This table lists the gap between filled and empty levels and outward shift of the neighbours of 11 point defects in crystals that contain selenium. The values were calculated with r2SCAN+D3(BJ)-ATM in the unnamed plane-wave code.

| crystal | crystal structure | defect | gap between filled and empty levels (eV) | mean outward shift of neighbours (Å) |
|---|---|---|---|---|
| Hf5Se9S | P3m1 | Se vacancy (site 5 of 9), cell of 44 atoms | 0.00 | 0.327 |
| Mg4ZnHgSe2S4 | Cm | Mg vacancy (site 3 of 4), cell of 23 atoms | 1.40 | 0.241 |
| Zr2Sn2SeS7 | Cm | S vacancy (site 3 of 5), cell of 23 atoms | 0.57 | 0.092 |
| Mo2SeS3 | P3m1 | Se-on-Mo antisite (next to 3 S and 3 Se), cell of 24 atoms | 0.03 | 0.089 |
| ZrSnSe2S2 | P3m1 | Sn-on-Se antisite (next to 3 Sn), cell of 24 atoms | 0.00 | 0.046 |
| WMo3Se8 | P-6m2 | Se vacancy (site 4 of 4), cell of 47 atoms | 0.31 | -0.046 |
| MgCdSeS | P3m1 | S-on-Se antisite, cell of 36 atoms | 2.03 | -0.086 |
| Mg2Zn4Te5Se | P3m1 | Zn-on-Mg antisite (site 1 of 2), cell of 36 atoms | 1.33 | -0.105 |
| CdHg2Te2Se | P3m1 | Se-on-Te antisite (next to 1 Cd and 3 Hg), cell of 24 atoms | 0.00 | -0.117 |
| GaInSeS | P3m1 | Se vacancy (next to 3 Ga), cell of 31 atoms | 0.31 | -0.133 |
| Ga4In2SeS5 | – | S vacancy (site 1 of 5), sheet, cell of 35 atoms | 1.00 | -0.177 |

There is no obvious pattern linking the gap between filled and empty levels to the outward shift of the neighbours in these data. The Se vacancy in Hf5Se9S has an outward shift of the neighbours of 0.327 Å. This is the largest outward shift of the neighbours in the table. The S vacancy in Ga4In2SeS5 has the smallest outward shift of the neighbours, at -0.177 Å.